The table below lists the net spin moment per atom, volume per atom, minimum optical phonon frequency and maximum zone-centre phonon frequency without LO shift of 8 crystals that contain manganese, as calculated with r2SCAN in VASP.

| crystal | net moment per atom (μB) | volume per atom (Å³) | min. optical phonon at Γ (cm⁻¹) | max. phonon at Γ, no LO shift (cm⁻¹) |
|---|---|---|---|---|
| SrMnO3 (P6_3/mmc) | 0.600 | 12.45 | -62.31 | 713.2 |
| Mn2AlCo (F-43m) | 2.000 | 12.88 | 169.08 | 337.3 |
| MnPtP (half-Heusler) | 1.351 | 16.61 | 199.69 | 222.7 |
| Rb2MnF6 (Fm-3m) | 0.333 | 16.78 | 83.93 | 632.7 |
| MnPtAs (half-Heusler) | 1.372 | 17.94 | 156.79 | 198.4 |
| MnCr2S4 (spinel) | 1.571 | 18.53 | 133.31 | 364.7 |
| MnCdS2 (R3m) | 1.250 | 23.80 | 64.97 | 305.1 |
| MnCdSe2 (R3m) | 1.250 | 27.28 | 43.11 | 215.4 |

In general, a larger net spin moment per atom goes along with a higher minimum optical phonon frequency in these crystals, with some exceptions. One exception is MnCr2S4 compared with MnPtP. Although the net spin moment per atom of MnCr2S4 is larger, at 1.571 μB against 1.351 μB, its minimum optical phonon frequency of 133.31 cm⁻¹ is lower than the 199.69 cm⁻¹ of MnPtP. Likewise, MnCdSe2 has a larger net spin moment per atom than Rb2MnF6 (1.250 μB against 0.333 μB), and still the minimum optical phonon frequency of MnCdSe2 is lower, with 43.11 cm⁻¹ compared with 83.93 cm⁻¹. Among all entries, Mn2AlCo shows the largest net spin moment per atom and Rb2MnF6 the smallest net spin moment per atom, with values of 2.000 μB and 0.333 μB respectively. Frequencies in the table that carry a negative sign are imaginary frequencies, and their presence shows that this form of the structure is not stable.